We calculated the band gaps of 9 crystals that contain potassium with PBE+D3(BJ). The runs were done in GPAW. The table below collects the results. The crystal structures were relaxed beforehand with PBE. The mean atomic mass column requires no calculation. The formula alone determines it.

```
crystal,structure,mean atomic mass (u),band gap (eV)
KAu4GeSn,Ima2,145.5,0.00
KAu4Sn2,I4/mcm,152.1,0.00
K3ZnHg2Sb3,R32,105.5,0.00
KHgSb,P-6m2,120.5,0.00
K4BeAsP,R3m,38.8,0.77
KLaSn2O6,P4/mmm,51.1,1.17
KBiO3,R-3,59.2,1.23
K2HgSiSe4,I-4,77.8,1.42
K2NaCl3,P-3m1,34.6,4.98
```

In most cases, the crystals with a larger band gap have a lower mean atomic mass. K2HgSiSe4 and K4BeAsP form an exception. K2HgSiSe4 leads in band gap, with 1.42 eV against 0.77 eV. Its mean atomic mass is higher nonetheless, with 77.8 u against 38.8 u.